Table of band gap, mean nearest-neighbour distance, ionisation energy and surface energy for films that contain nitrogen

Here are calculated band gap, mean nearest-neighbour distance, ionisation energy and surface energy for 12 films that contain nitrogen. The calculations were done with PBEsol in VASP 6.6.1.

\begin{tabular}{lrrrrrr}
\hline
crystal & crystal structure & film & band gap (eV) & mean nearest-neighbour distance (Å) & ionisation energy (eV) & surface energy (J/m²) \\
\hline
Si2CN4(100) & Aea2 & 5.5 Å & 3.57 & 1.46 & 6.467 & 1.3 \\
Hf2SN2(11-20) & P6\_3/mmc & 5.3 Å & 1.37 & 2.14 & 6.299 & 1.6 \\
ZnGeN2(010) & Pna2\_1 & 6.4 Å & 1.63 & 1.84 & 6.008 & 1.8 \\
GaAl3N4(11-20) & P3m1 & 4.7 Å & 1.80 & 1.83 & 5.461 & 2.4 \\
AlB2N3(11-20) & P3m1 & 8.2 Å & 2.26 & 1.56 & 5.321 & 1.3 \\
Al3InN4(11-20) & P3m1 & 4.8 Å & 1.13 & 1.87 & 5.284 & 2.0 \\
B3PN2(11-20) & P3m1 & 5.5 Å & 1.04 & 1.51 & 5.245 & 0.1 \\
InAlN2(11-20) & R3m & 8.3 Å & 0.83 & 1.92 & 5.182 & 1.6 \\
AlBN2(010) & Cm & 4.0 Å & 1.06 & 1.52 & 4.827 & 2.8 \\
YScInN3(010) & Imm2 & 9.4 Å & 1.18 & 2.26 & 3.926 & 1.0 \\
YScAl2N4(11-20) & R-3m & 6.2 Å & 1.41 & 1.95 & 3.568 & 2.1 \\
LiMgN(001) & Pnma & 12.5 Å & 0.45 & 2.03 & 2.867 & 1.9 \\
\hline
\end{tabular}

Crystals with a larger band gap mostly have a higher ionisation energy as well, though not in every case. YScAl2N4(11-20) does not fit the trend. Compared with B3PN2(11-20), its band gap is larger (1.41 eV against 1.04 eV), while its ionisation energy is lower (3.568 eV against 5.245 eV).

AlB2N3(11-20) and Hf2SN2(11-20) likewise do not fit. Of the two, AlB2N3(11-20) has the larger band gap, 2.26 eV as opposed to 1.37 eV, yet I get an ionisation energy of 5.321 eV for AlB2N3(11-20), which is lower than the 6.299 eV of Hf2SN2(11-20). Of all entries, Si2CN4(100) has the largest band gap, at 3.57 eV, and LiMgN(001) has the smallest, at 0.45 eV.